Table of lattice parameter c, basal-plane phonon-limited resistivity at 300 K and mean nearest-neighbour distance, crystals of the CdI2 type

Listed: lattice parameter c, basal-plane phonon-limited resistivity at 300 K and mean nearest-neighbour distance of 11 crystals of the CdI2 type. All values were calculated with r2SCAN in the unnamed code.

| crystal | c (Å) | basal-plane phonon-limited resistivity at 300 K (μΩ cm) | mean nearest-neighbour distance (Å) |
|---|---|---|---|
| Nb2C | 4.9824 | 24.61 | 2.20 |
| V2C | 4.5027 | 24.32 | 2.02 |
| PdTe2 | 5.2646 | 22.27 | 2.72 |
| Ta2C | 4.9427 | 15.24 | 2.19 |
| Nb2Si | 5.3135 | 14.91 | 2.53 |
| Cu2Ru | 6.3586 | 12.86 | 2.55 |
| PtRu2 | 6.6856 | 8.50 | 2.61 |
| IrRu2 | 6.5970 | 7.85 | 2.65 |
| CuPt2 | 6.6127 | 6.13 | 2.63 |
| Al2Cu | 6.2021 | 4.07 | 2.56 |
| Na2F | 5.9340 | 3.33 | 2.36 |

A tendency is seen for the lattice parameter c to be smaller in crystals whose basal-plane phonon-limited resistivity at 300 K is higher. Against the tendency, the lattice parameter c of PtRu2 is larger than that of Na2F (6.6856 Å against 5.9340 Å), although PtRu2 has the higher basal-plane phonon-limited resistivity at 300 K (8.50 μΩ cm against 3.33 μΩ cm).